## Crystals of space group R32 that contain oxygen: calculated mean nearest-neighbour distance, band gap and effective electron mass

The table lists 10 crystals of space group R32 that contain oxygen with their mean nearest-neighbour distance, band gap and effective electron mass, calculated with r2SCAN in the unnamed plane-wave code.

| crystal | mean nearest-neighbour distance (Å) | band gap (eV) | electron mass (mₑ) |
|---|---|---|---|
| LuAlO3 | 1.992 | 4.86 | 0.4 |
| LaYGa2O6 | 2.038 | 4.63 | 0.5 |
| YScAl2O6 | 1.931 | 4.58 | 4.8 |
| SrSc2ZrO6 | 2.046 | 3.69 | 0.8 |
| BaSc2HfO6 | 2.057 | 3.45 | 0.5 |
| LaAl2BiO6 | 2.012 | 3.22 | 0.3 |
| YAl2BiO6 | 1.981 | 3.17 | 0.4 |
| ScAl2BiO6 | 1.955 | 2.96 | 0.5 |
| Cs12Br5Cl3O2 | 3.135 | 2.42 | 0.4 |
| MgAl2SnO6 | 1.907 | 2.29 | 0.4 |

Of all entries, Cs12Br5Cl3O2 has the largest mean nearest-neighbour distance (3.135 Å) and MgAl2SnO6 has the smallest (1.907 Å). In this table, the mean nearest-neighbour distance and the band gap show no clear relation. One element descends its group in the series ScAl2BiO6 1.955 Å, YAl2BiO6 1.981 Å, LaAl2BiO6 2.012 Å, and the mean nearest-neighbour distance becomes larger at each step.